The table below collects the lattice parameter a and formation energy for 14 crystals of space group Imma that contain fluorine, computed with PBE+U in VASP. Keep in mind that the mean atomic mass is not an output of the calculations, because the formula fixes it.

| crystal | mean atomic mass (u) | a (Å) | formation energy (eV/atom) |
|---|---|---|---|
| K2MnAlF7 | 26.65 | 7.641 | −3.40 |
| Na2ScFeF7 | 25.43 | 7.467 | −3.37 |
| Na2LuCoF7 | 37.53 | 7.578 | −3.37 |
| KVMnF6 | 28.77 | 7.432 | −3.12 |
| CsVZnF6 | 40.36 | 7.417 | −3.05 |
| Na2MgCoF7 | 23.84 | 7.253 | −2.98 |
| K2GaNiF7 | 30.87 | 7.577 | −2.88 |
| Li2NiF4 | 21.22 | 5.848 | −2.84 |
| RbMnNiF6 | 34.79 | 7.205 | −2.74 |
| RbCdFeF6 | 40.86 | 7.654 | −2.73 |
| CsMnTlF6 | 56.25 | 7.818 | −2.66 |
| CsTlCoF6 | 56.69 | 7.655 | −2.46 |
| RbFeRhF6 | 39.80 | 7.384 | −2.44 |
| VFeAu2F7 | 57.61 | 7.861 | −2.02 |

Nothing in the table has a lattice parameter a above that of VFeAu2F7, 7.861 Å, or below that of Li2NiF4, 5.848 Å. There's a trend here: go to a higher mean atomic mass and the lattice parameter a tends to be larger too. Take CsVZnF6 and K2MnAlF7, though. The mean atomic mass of CsVZnF6 is higher, 40.36 u to 26.65 u, but its lattice parameter a, at 7.417 Å, is smaller than the 7.641 Å of K2MnAlF7. If we take just the 3 crystals that contain nickel, their lattice parameter a averages 6.877 Å, against 7.560 Å for the other crystals.